# Calculated density of states near the Fermi level and formation energy for crystals that contain indium

This entry lists 12 crystals that contain indium together with their density of states near the Fermi level and formation energy, which I obtained from PBE calculations in VASP 6.6.1.

```
crystal             DOS within 0.2 eV of the Fermi level (states/eV per atom)  formation energy (eV/atom)
In4As2PN (R3m)                                                          0.101                      -0.004
GaIn2BSb4 (Pm)                                                          0.135                       0.166
In4PClO4 (C2/m)                                                         0.281                      -1.022
InAgAuPd (R-3m)                                                         0.314                      -0.217
In2NiCu2Ag (P-6m2)                                                      0.329                       0.096
InAg2 (R-3m)                                                            0.331                       0.030
In2Au3Pd3 (R-3m)                                                        0.370                      -0.282
GaInSb2 (C2/m)                                                          0.416                       0.022
YNbInC (P6_3mc)                                                         0.418                      -0.460
In4AuIr (R-3m)                                                          0.431                      -0.214
In3Te2S (P-3m1)                                                         0.445                      -0.306
In2CuSn (P3m1)                                                          0.464                       0.104
```

I see no clear relation between the density of states near the Fermi level and the formation energy in this table. The density of states near the Fermi level hardly differs between GaInSb2 (0.416 states/eV per atom) and YNbInC (0.418 states/eV per atom), while the formation energy does, 0.022 eV/atom against -0.460 eV/atom. Of all entries, GaIn2BSb4 comes out with the highest formation energy (0.166 eV/atom), while In4PClO4 has the lowest (-1.022 eV/atom).